### Calculated defect formation energy, maximum shift of a host atom and outward shift of the neighbours of point defects in crystals that contain aluminium

The table below gives the defect formation energy, maximum shift of a host atom and outward shift of the neighbours of 11 point defects in crystals that contain aluminium, all calculated with MACE-MPA-0 in MACE 0.3.16.

```
crystal     crystal structure                                                                   defect  defect formation energy (eV)  max. shift of a host atom (Å)  mean outward shift of neighbours (Å)
Sr2AlSbO6               Fm-3m                                             Sr vacancy, cell of 39 atoms                          7.97                          0.105                                 0.105
AlInCdO4                   Cm  In vacancy, −1.6% biaxial strain in the (11-20) plane, cell of 27 atoms                          7.56                          0.456                                 0.245
Al3InO6                    R3                                             In vacancy, cell of 39 atoms                          6.93                          0.219                                 0.059
Y2AlSi2                  Immm     Y vacancy, +1.5% biaxial strain in the (001) plane, cell of 34 atoms                          3.15                          0.088                                -0.011
AlCu3                    Pmmm                                             Al vacancy, cell of 31 atoms                          1.53                          0.095                                -0.038
TiTaAl4                  Amm2                               Al vacancy (site 1 of 4), cell of 35 atoms                          1.49                          0.096                                -0.031
La3AlO                  Pm-3m                                      Al-on-La antisite, cell of 40 atoms                          1.37                          0.444                                -0.056
TiAlCu6                  Pmm2                                      Cu-on-Al antisite, cell of 32 atoms                          0.92                          0.026                                -0.009
AlGa3In4N8               P3m1                        In-on-Ga antisite (site 3 of 3), cell of 48 atoms                          0.86                          0.163                                 0.160
AlInBAs3                 Imm2                                      Al-on-In antisite, cell of 30 atoms                         -0.70                          0.175                                -0.151
Al2PN                    P3m1                                        N-on-P antisite, cell of 36 atoms                         -1.59                          0.336                                -0.291
```

I can't see any clear relation between defect formation energy and maximum shift of a host atom in this table. Averaged over the 4 crystals that contain oxygen, the maximum shift of a host atom is 0.306 Å. For the others it is 0.140 Å. The maximum shift of a host atom ranges from 0.026 Å for the Cu-on-Al antisite in TiAlCu6 up to 0.456 Å for the In vacancy in AlInCdO4. For clarity, the defects are neutral and their energies assume atoms are exchanged with the pure elements.